The following table presents calculated values of the elastic constant C13 and longitudinal speed of sound for 9 crystals that contain carbon. The calculations were performed in UPET 0.3.1 with PET-OMAD-S.

```
crystal            C13 (GPa)  longitudinal speed of sound (km/s)
HfMoCO (P3m1)            164                                 5.7
TaNbC2 (P-4m2)           188                                 5.8
Ta3W2C5 (I4/mmm)         174                                 5.9
HfWCN (P3m1)             155                                 5.9
HfMoPC (P3m1)            157                                 6.1
TaNbVC2 (R3m)            151                                 6.2
Ta3Si5C8 (P-4)           154                                 6.7
HfTi2CN2 (I4/mmm)        103                                 7.6
Ti2MoCN2 (I4/mmm)        103                                 8.4
```

In most cases, a higher longitudinal speed of sound is accompanied by a lower elastic constant C13. The tendency does not hold for TaNbC2 and HfMoCO. The longitudinal speed of sound is 5.8 km/s for TaNbC2 and 5.7 km/s for HfMoCO, but the elastic constant C13 of TaNbC2, 188 GPa, is higher than the 164 GPa of HfMoCO.